I have now computed density, mean nearest-neighbour distance and minimum direct gap for 13 crystals of space group R3m with PBEsol, running GPAW 26.7.0, and the results are collected in the following table. Unlike the other columns, the mean atomic mass needs no calculation beyond the formula.

| crystal | density (g/cm³) | mean nearest-neighbour distance (Å) | mean atomic mass (u) | minimum direct gap (eV) |
|---|---|---|---|---|
| LaTa3Pb3O12 | 9.94 | 2.062 | 79 | 2.888 |
| BaTiO3 | 6.05 | 2.066 | 47 | 2.572 |
| ZrTiSn2O6 | 5.89 | 1.999 | 47 | 2.188 |
| BeHgS2 | 5.87 | 2.198 | 68 | 0.850 |
| AlInO3 | 5.76 | 1.942 | 38 | 2.413 |
| Ge2SiN4 | 5.76 | 1.872 | 33 | 1.898 |
| TiCdAs2 | 5.15 | 2.460 | 78 | 0.831 |
| SnSeS | 5.15 | 2.619 | 77 | 0.558 |
| ZnSiO3 | 4.96 | 1.794 | 28 | 2.366 |
| NaBiSe2 | 4.85 | 2.729 | 97 | 1.546 |
| Cs2TeI3Cl3 | 4.18 | 2.953 | 98 | 2.028 |
| AlCdPS | 3.79 | 2.367 | 51 | 1.780 |
| ZnBeS2 | 3.44 | 2.155 | 35 | 3.186 |

Among these results, ZnSiO3 has the smallest mean nearest-neighbour distance (1.794 Å) and Cs2TeI3Cl3 the largest mean nearest-neighbour distance (2.953 Å). As far as I can see, the mean atomic mass tends to follow the mean nearest-neighbour distance: where the mean nearest-neighbour distance is larger, the mean atomic mass is usually higher too. I note an exception in AlCdPS compared with LaTa3Pb3O12: its mean nearest-neighbour distance is larger (2.367 Å versus 2.062 Å), while its mean atomic mass is lower (51 u versus 79 u). Although LaTa3Pb3O12 (2.062 Å) and BaTiO3 (2.066 Å) are nearly equal in mean nearest-neighbour distance, they differ clearly in mean atomic mass, with 79 u and 47 u respectively.